### Values of mean nearest-neighbour distance, maximum zone-centre phonon frequency without LO shift and minimum optical phonon frequency obtained for crystals of two elements

The table below lists the mean nearest-neighbour distance, maximum zone-centre phonon frequency without LO shift and minimum optical phonon frequency of 16 crystals of two elements, as calculated with PET-MAD-S 1.6 in UPET. No calculation was needed for the mean atomic mass, which was derived from the formula of each crystal.

```
crystal  structure  mean atomic mass (u)  mean nearest-neighbour distance (Å)  max. phonon at Γ, no LO shift (cm⁻¹)  min. optical phonon at Γ (cm⁻¹)
CsO           Immm                  74.5                                 2.23                                830.78                            70.36
Nb2S5         Pbam                  49.4                                 2.28                                496.76                           -33.68
LiCl      wurtzite                  21.2                                 2.37                                369.65                            68.04
Al2S3         R-3c                  30.0                                 2.38                                425.10                           170.55
ZnSe        P6_422                  72.2                                 2.49                                228.12                            56.12
WAs         I4_1md                 129.4                                 2.55                                278.67                            86.54
HgS         P6_3mc                 116.3                                 2.57                                279.13                            17.89
Cr2Tl       I4/mmm                 102.8                                 2.58                                278.44                            70.93
LaSi2     I4_1/amd                  65.0                                 2.62                                393.53                           103.18
VAl3        I4/mmm                  33.0                                 2.65                                402.07                           251.99
Al4Ag3        Amm2                  61.6                                 2.70                                334.24                           -53.55
RuW         P4/mmm                 142.5                                 2.73                                180.71                           125.88
NbMo3         R-3m                  95.2                                 2.76                                224.98                           131.89
LaGa2     I4_1/amd                  92.8                                 2.77                                215.02                           -33.21
Hg2Pt       P4/mmm                 198.8                                 2.80                                162.21                            51.65
RbCl      P6_3/mmc                  60.5                                 3.24                                135.10                            43.49
```

The minimum optical phonon frequency and the maximum zone-centre phonon frequency without LO shift did not appear to be related in any clear way for these crystals. The minimum optical phonon frequency ranged from -53.55 cm⁻¹ for Al4Ag3 to 251.99 cm⁻¹ for VAl3. A negative number in this table denoted an imaginary phonon frequency. Its presence indicated that the crystal was not stable in the structure considered.